### The densities of states near the Fermi level of crystals that contain tellurium

Below are calculated values for 8 crystals that contain tellurium. The table gives the densities of states near the Fermi level, computed with LDA in FLEUR. These calculations start from structures relaxed with a different method, PBE+D3(BJ). The formula alone gives the mean atomic mass. No calculation was needed for it.

```
crystal	mean atomic mass (u)	DOS within 0.2 eV of the Fermi level (states/eV per atom)
Ga2TeSe2 (R3m)	85.00	0.3
PtTe2 (CdI2 type)	150.09	0.4
Nb2TeS3 (P3m1)	68.27	1.0
HfSiTe (P4/nmm)	111.39	0.2
Al2TeSe2 (R3m)	67.90	0.2
Sb2Te (P4/nmm)	123.71	0.5
Re2TeSe2S (P3m1)	115.00	0.7
GaAsTeSe2 (R3m)	86.04	0.2
```

In this table, the density of states near the Fermi level and the mean atomic mass show no clear relation.